For this exercise we calculated the maximum shift of a host atom and outward shift of the neighbours of 9 tantalum vacancies with r2SCAN, using the unnamed code, and collected the results in the table.

| crystal | crystal structure | defect | max. shift of a host atom (Å) | mean outward shift of neighbours (Å) |
|---|---|---|---|---|
| TaWC | P3m1 | Ta vacancy, cell of 26 atoms | 0.078 | 0.03 |
| TaAsP | C2/m | Ta vacancy, cell of 35 atoms | 0.203 | 0.04 |
| TaV2 | cubic Laves | Ta vacancy, cell of 23 atoms | 0.081 | 0.05 |
| TaNb2N3 | P-6m2 | Ta vacancy, cell of 23 atoms | 0.115 | 0.08 |
| TaWSe4 | – | Ta vacancy, sheet, cell of 35 atoms | 0.174 | 0.09 |
| Ti4TaC4 | I4/m | Ta vacancy, cell of 35 atoms | 0.093 | 0.09 |
| TaWO4 | P-42_1m | Ta vacancy, cell of 23 atoms | 0.396 | 0.11 |
| SrTaO3 | cubic perovskite | Ta vacancy, cell of 39 atoms | 0.284 | 0.11 |
| Ba3TiTa2O9 | P-3m1 | Ta vacancy, cell of 44 atoms | 0.280 | 0.25 |

In most cases, the crystal with the larger maximum shift of a host atom also has the larger outward shift of the neighbours. The tendency does not hold for the Ta vacancy in TaAsP and the Ta vacancy in Ti4TaC4. The maximum shift of a host atom of the Ta vacancy in TaAsP is larger, 0.203 Å against 0.093 Å, but its outward shift of the neighbours, 0.04 Å, is smaller than that of the Ta vacancy in Ti4TaC4, 0.09 Å. Among the crystals that contain oxygen, 3 in number, the outward shift of the neighbours averages 0.16 Å. The other crystals average 0.06 Å. Compare the Ta vacancy in SrTaO3 and the Ta vacancy in Ba3TiTa2O9. The maximum shift of a host atom hardly differs (0.284 Å against 0.280 Å), while the outward shift of the neighbours differs clearly (0.11 Å against 0.25 Å).